For 12 point defects in crystals that contain aluminium, the density of states near the Fermi level, substitution energy, change in volume per atom and distance to the site's neighbours were computed with PBEsol using VASP 6.6.1, and the results are given in the table.

| crystal | crystal structure | defect | DOS within 0.4 eV of the Fermi level (states/eV per atom) | substitution energy (eV) | change in volume (%) | mean distance to neighbours (Å) |
|---|---|---|---|---|---|---|
| AlGa3PN3 | P3m1 | In-doped, cell of 32 atoms | 0.1 | 0.721 | 1.897 | 2.16 |
| AlPt | P2_13 | Ag-doped, cell of 32 atoms | 0.1 | 1.558 | 0.604 | 2.67 |
| KNa3Al2In2 | P-4m2 | Tl-doped, cell of 32 atoms | 0.2 | 0.060 | 0.426 | 3.20 |
| TiTaAl6 | Cmmm | Zr-doped, cell of 32 atoms | 0.3 | -0.205 | 1.248 | 2.86 |
| AlPd | CsCl type | Pb-doped, cell of 32 atoms | 0.3 | 2.488 | 2.662 | 2.80 |
| Al3CoCu | P3m1 | Ni-doped, cell of 30 atoms | 0.3 | -0.741 | -0.539 | 2.54 |
| Al7Ga | Cmmm | Si-doped, cell of 32 atoms | 0.4 | 0.263 | -0.634 | 2.82 |
| Sc2AlSi2 | P4/mbm | Tl-doped, cell of 30 atoms | 0.4 | 1.270 | 1.457 | 2.73 |
| Al2In | CdI2 type | Cd-doped, cell of 27 atoms | 0.4 | 0.030 | 1.212 | 3.06 |
| AlNi | CsCl type | Ti-doped, cell of 32 atoms | 0.5 | 1.923 | 2.522 | 2.60 |
| AlCo | WC type | Fe-doped, cell of 36 atoms | 0.8 | 0.356 | 0.075 | 2.58 |
| CrAlCo2 | Heusler | Fe-doped, cell of 32 atoms | 0.8 | -0.395 | -0.073 | 2.44 |

Across the table, the change in volume per atom is usually larger where the substitution energy is higher. The tendency does not hold for Fe-doped AlCo and Zr-doped TiTaAl6: Fe-doped AlCo has the higher substitution energy of the two, 0.356 eV against -0.205 eV, but its change in volume per atom, 0.075 %, is smaller than that of Zr-doped TiTaAl6, 1.248 %. Ag-doped AlPt likewise departs from the trend. Its substitution energy (1.558 eV) is higher than that of In-doped AlGa3PN3 (0.721 eV), while its change in volume per atom, at 0.604 %, is smaller than the 1.897 % of In-doped AlGa3PN3. Taken as a group, the 3 crystals that contain cobalt average -0.179 % in change in volume per atom. The others average 1.266 %. Values of the change in volume per atom extend from 2.662 % in the case of Pb-doped AlPd to -0.634 % in the case of Si-doped Al7Ga.

The defects are neutral, and their energies refer to atoms exchanged with the pure elements.